Density, mean nearest-neighbour distance, formation energy and minimum direct gap of crystals that contain arsenic

Calculations with PBE in SIESTA 5.4.2 supplied the density, mean nearest-neighbour distance, formation energy and minimum direct gap shown for the 9 crystals that contain arsenic in this table.

| crystal | density (g/cm³) | mean nearest-neighbour distance (Å) | formation energy (eV/atom) | minimum direct gap (eV) |
|---|---|---|---|---|
| NaLiAs2F12 (R-3m) | 2.8 | 1.834 | −2.36 | 4.244 |
| Al4As3P (I-42m) | 3.3 | 2.439 | −0.53 | 1.560 |
| Al2GaAs2P (Imm2) | 3.7 | 2.430 | −0.49 | 1.565 |
| K4ZnBiAs (R3m) | 2.9 | 3.062 | −0.43 | 0.551 |
| Al5SbAs3P3 (Cm) | 3.4 | 2.443 | −0.37 | 1.158 |
| AlGa4InAs6 (Cm) | 4.8 | 2.509 | −0.35 | 0.167 |
| In5AsP4 (I-4m2) | 4.7 | 2.608 | −0.24 | 0.238 |
| CdAs (Pbca) | 6.3 | 2.598 | −0.07 | 0.404 |
| GaB3As4 (R3m) | 5.0 | 2.141 | 0.05 | 0.535 |

At 4.244 eV, the minimum direct gap of NaLiAs2F12 is the largest listed, whereas that of AlGa4InAs6, at 0.167 eV, is the smallest. The minimum direct gap and the formation energy largely move against each other, and a lower formation energy is found mostly among the crystals whose minimum direct gap is larger. Among the crystals that break the pattern are GaB3As4 and AlGa4InAs6, where a larger minimum direct gap for GaB3As4 (0.535 eV against 0.167 eV) goes with a higher formation energy (0.05 eV/atom against −0.35 eV/atom).

With PBE, calculated volumes are typically somewhat larger than measured values, so the densities come out slightly low.